Using VASP at the PBEsol level, we calculated the mean nearest-neighbour distance, formation energy and density of 16 crystals of space group P-6m2 that contain palladium. The results are tabulated below. Unlike the other columns, the mean atomic mass requires no calculation, as it is fixed by the formula.

| crystal | mean nearest-neighbour distance (Å) | formation energy (eV/atom) | mean atomic mass (u) | density (g/cm³) |
|---|---|---|---|---|
| EuAl9CoPd | 2.52 | −0.4035 | 47 | 4.376 |
| Ni2Pd2SiGe | 2.44 | −0.3652 | 72 | 9.293 |
| InCuPd2 | 2.57 | −0.0436 | 98 | 9.310 |
| InPd2Sb | 2.72 | −0.4632 | 112 | 9.433 |
| InCuPd | 2.59 | −0.2426 | 95 | 10.121 |
| Ni2Pd | 2.51 | 0.1088 | 75 | 10.289 |
| NiPd2RuGe2 | 2.49 | −0.2787 | 86 | 10.506 |
| PdPtTe2 | 2.78 | −0.3012 | 139 | 10.902 |
| Pd4GeSn | 2.61 | −0.4661 | 103 | 10.972 |
| In3AuPd4 | 2.78 | 0.0019 | 121 | 11.088 |
| NiAuPd2Ge2 | 2.53 | −0.1895 | 102 | 11.618 |
| Pd4GePb | 2.63 | −0.2683 | 118 | 12.121 |
| Ta3Pd8Si | 2.60 | −0.3216 | 119 | 12.925 |
| Pd2Pt2SiGe | 2.54 | −0.3825 | 117 | 13.499 |
| Au3Pd3Sn2 | 2.84 | −0.2790 | 143 | 14.028 |
| SrPdPt4 | 2.75 | −0.5023 | 162 | 14.816 |

The formation energy ranges from −0.5023 eV/atom for SrPdPt4 to 0.1088 eV/atom for Ni2Pd. No clear trend links the mean atomic mass to the formation energy across this set. A near-identical mean atomic mass, 121 u for In3AuPd4 and 119 u for Ta3Pd8Si, does not bring a similar formation energy. The values are 0.0019 eV/atom and −0.3216 eV/atom.